## Computed formation energy and density for crystals of space group Cm

Calculations with PBE in CP2K 2026.2 give the formation energy and density of 9 crystals of space group Cm, collected in the table. Compared with measurement, PBE generally yields slightly expanded volumes and thus slightly underestimated densities.

| crystal | formation energy (eV/atom) | density (g/cm³) |
|---|---|---|
| Hf4TeSe2S5 | -1.4762 | 6.546 |
| Sr2Pb2As3Cl3 | -1.0606 | 5.197 |
| TaNb2AsP2 | -0.8831 | 8.426 |
| Al2Ga3P5 | -0.5335 | 3.314 |
| Co3RuSi2Ge2 | -0.2487 | 7.468 |
| Ga3InSb2As2 | -0.2154 | 5.217 |
| In5Ag4AuSn2 | -0.0106 | 8.589 |
| Si4Ge5Sn2C | 0.2162 | 4.519 |
| Si3Ge2Sn3PbC3 | 0.5772 | 5.576 |

At the extremes of formation energy lie Si3Ge2Sn3PbC3, with 0.5772 eV/atom, and Hf4TeSe2S5, with -1.4762 eV/atom. The formation energy and the density show no clear relation in this table. The 3 crystals that contain tin have a mean formation energy of 0.2609 eV/atom, the others one of -0.7362 eV/atom.